Listed below are 6 crystals that contain nitrogen together with their volume per atom and Poisson's ratio. The values come from HSE06+D3(BJ) calculations performed in the unnamed code. The mean atomic mass given in the table is derived from the composition alone.

| crystal | structure | mean atomic mass (u) | volume per atom (Å³) | Poisson's ratio |
|---|---|---|---|---|
| CuH12C4N20F2 | P4nc | 11.33 | 9.058 | 0.2417 |
| TeH4CN2 | P2_1/c | 21.46 | 14.301 | 0.3182 |
| HgH4C3NF2 | P-1 | 26.61 | 9.986 | 0.3658 |
| HgH4C3NCl2 | P-1 | 29.60 | 13.891 | 0.2897 |
| HgH4C3Br2N | P-1 | 37.68 | 15.198 | 0.3071 |
| HgH4C3I2N | P-1 | 46.22 | 17.229 | 0.2971 |

Within this table, knowing the volume per atom of a crystal gives little indication of its Poisson's ratio. The highest Poisson's ratio in the table belongs to HgH4C3NF2 (0.3658), and the lowest to CuH12C4N20F2 (0.2417).